Entries: 12 films with (110) faces. For each, minimum direct gap, surface energy and mean nearest-neighbour distance as calculated with PBEsol (VASP).

| crystal | crystal structure | film | minimum direct gap (eV) | surface energy (J/m²) | mean nearest-neighbour distance (Å) |
|---|---|---|---|---|---|
| Ba2S3(110) | I4_1md | 6.2 Å | 1.652 | 0.52 | 2.64 |
| MgO(110) | rock salt | 8.9 Å | 2.070 | 2.35 | 2.03 |
| BaTe(110) | rock salt | 9.8 Å | 1.702 | 0.54 | 3.36 |
| HgTe(110) | zinc blende | 13.8 Å | 0.265 | 0.18 | 2.78 |
| Sc3Al2N5(110) | I4/mmm | 6.5 Å | 0.939 | 1.17 | 2.06 |
| NbGaO4(110) | C2/m | 7.2 Å | 3.618 | 0.63 | 1.84 |
| Sn4PbSe5(110) | I4/mmm | 9.0 Å | 0.211 | 0.24 | 2.91 |
| YAl2N3(110) | Cmc2_1 | 10.0 Å | 2.068 | 1.76 | 1.92 |
| ZnS(110) | zinc blende | 5.7 Å | 2.478 | 0.56 | 2.27 |
| CdTe(110) | zinc blende | 7.0 Å | 1.502 | 0.29 | 2.77 |
| Sc3AlInN5(110) | I4mm | 6.7 Å | 0.959 | 1.09 | 2.11 |
| LuPO4(110) | I4_1/amd | 9.6 Å | 4.702 | 1.00 | 1.66 |

LuPO4(110) has the largest minimum direct gap in the table, 4.702 eV. Sn4PbSe5(110) has the smallest, 0.211 eV. Crystals with a larger mean nearest-neighbour distance mostly have a smaller minimum direct gap. BaTe(110) vs Sc3Al2N5(110): the mean nearest-neighbour distance of BaTe(110) is larger (3.36 Å vs 2.06 Å), its minimum direct gap larger (1.702 eV vs 0.939 eV). Contrary to the trend. The 3 crystals that contain oxygen average 3.463 eV in minimum direct gap. The others average 1.308 eV.